Crystals that contain indium: minimum direct gaps

For 13 crystals that contain indium, the table gives the minimum direct gaps as calculated with HLE17. The calculations were run in VASP. The crystal structures were relaxed beforehand with a different method, r2SCAN. I added the mean atomic mass for comparison. It comes from the formula, not from the calculations.

```
crystal,minimum direct gap (eV),mean atomic mass (u)
GaInSe2 (R3m),0.87,85.6
In4AgAu3O8 (Imm2),0.63,80.4
InP (zinc blende),0.93,72.9
GaInAg2S4 (I-4),1.71,66.1
Al3In2As4P (Imm2),1.36,64.1
Al3GaInAs5 (R3m),0.74,64.0
AlInAsP (R3m),1.57,61.9
Al3In2As3P2 (R3m),1.18,59.7
K2GaInS4 (I-4),2.89,48.9
Sc2GaIn2N5 (R-3m),1.96,45.9
Na2GaInS4 (I-4),3.05,44.8
Sc2AlIn2N5 (R-3m),2.12,41.7
Li2GaInS4 (I-4),3.35,40.8
```

The smallest minimum direct gap belongs to In4AgAu3O8, at 0.63 eV. The largest belongs to Li2GaInS4, at 3.35 eV. As a rule, a higher mean atomic mass goes with a smaller minimum direct gap in this table, with some exceptions. Compare GaInAg2S4 and Al3In2As3P2: the mean atomic mass is higher for GaInAg2S4 (66.1 u, against 59.7 u), but the minimum direct gap is larger (1.71 eV, against 1.18 eV). A further case is InP compared with Al3GaInAs5. Their mean atomic mass values are 72.9 u and 64.0 u, so the higher mean atomic mass belongs to InP, while their minimum direct gap values are 0.93 eV and 0.74 eV, which means the minimum direct gap of InP is larger.